For 14 crystals of four elements, the densities of states near the Fermi level were calculated with revPBE in SIESTA 5.4.2 and are given in the table. Before these calculations, the structures were relaxed with PBE. The mean atomic mass follows from the chemical formula alone.

```
crystal              mean atomic mass (u)  DOS within 0.2 eV of the Fermi level (states/eV per atom)
YNbZnNi (Pm)                        76.47                                                       1.03
Sc2Fe2N3Cl3 (P-6m2)                 35.00                                                       0.62
BaSrRu2O6 (Amm2)                    52.31                                                       0.61
Mn6Cd2CN (P4/mmm)                   58.05                                                       0.56
Mn6Ni2CN (P4/mmm)                   47.30                                                       0.56
CoNiSiGe (P2_1)                     54.59                                                       0.47
Ba2MnCrO6 (P4/mmm)                  47.76                                                       0.45
La2ScTiO6 (P4/mmm)                  46.66                                                       0.45
LiNb2BiO6 (P4/mmm)                  49.77                                                       0.41
FeCo2NiB4 (Pm)                      34.46                                                       0.31
Pt3IrSi3Ge (Pm)                    116.79                                                       0.26
CdAgIrSn (P2_1)                    132.80                                                       0.24
ZrHfCr2N4 (P2/m)                    53.72                                                       0.23
BaCaGa4P4 (P-3m1)                   58.02                                                       0.04
```

Sorting by the mean atomic mass gives no clear order in the density of states near the Fermi level. Among these crystals, the density of states near the Fermi level is highest for YNbZnNi (1.03 states/eV per atom) and lowest for BaCaGa4P4 (0.04 states/eV per atom). With a mean atomic mass of 58.05 u, Mn6Cd2CN is close to BaCaGa4P4 at 58.02 u. The density of states near the Fermi level of Mn6Cd2CN, 0.56 states/eV per atom, differs clearly from the 0.04 states/eV per atom of BaCaGa4P4.